# Notes on crystals that contain tin: estimated Vickers hardness, elastic constant C12 and elastic constant C13

Below are 16 crystals that contain tin. For each, the estimated Vickers hardness, elastic constant C12 and elastic constant C13 were calculated with LDA, using CP2K 2026.2.

| crystal | structure | estimated Vickers hardness (GPa) | C12 (GPa) | C13 (GPa) |
|---|---|---|---|---|
| Si6SnC | R3m | 9.5 | 63.3 | 53 |
| Ge5Sn2C | R3m | 7.5 | 43.5 | 33 |
| Si3Sn | P3m1 | 7.3 | 51.2 | 31 |
| Si7Sn3 | R3m | 7.6 | 42.3 | 35 |
| SiSn | wurtzite | 6.6 | 39.1 | 26 |
| SnC | P6_3mc | 16.1 | 85.1 | 50 |
| Ge3Sn | P-4m2 | 6.5 | 21.8 | 41 |
| SiSn | R-3m | 4.4 | 40.1 | 37 |
| Si5Ge3Sn2 | R3m | 5.5 | 41.1 | 47 |
| Si5Sn3 | P-4m2 | 7.1 | 27.2 | 49 |
| GeSn2C | P-4m2 | 7.6 | 44.6 | 59 |
| Si4GeSn | I-4m2 | 8.4 | 27.6 | 54 |
| Si3Sn | R-3m | 7.6 | 47.6 | 38 |
| SnC | wurtzite | 16.3 | 82.2 | 48 |
| SiSn | P-6m2 | 6.4 | 38.9 | 25 |
| Si5GeSn2 | P-42m | 7.7 | 51.1 | 51 |

Among these crystals, the estimated Vickers hardness of SnC (wurtzite) is highest, namely 16.3 GPa. That of SiSn (R-3m) is lowest, namely 4.4 GPa. The elastic constant C12 and the estimated Vickers hardness tend to rise together. Where the elastic constant C12 is higher, the estimated Vickers hardness is mostly higher too.

Compare Si3Sn (P3m1) and Si4GeSn. The elastic constant C12 of Si3Sn (P3m1) is higher, at 51.2 GPa against 27.6 GPa. Yet its estimated Vickers hardness is lower: 7.3 GPa against 8.4 GPa. On average, the estimated Vickers hardness is 11.4 GPa for the 5 crystals that contain carbon, and 6.8 GPa for the rest.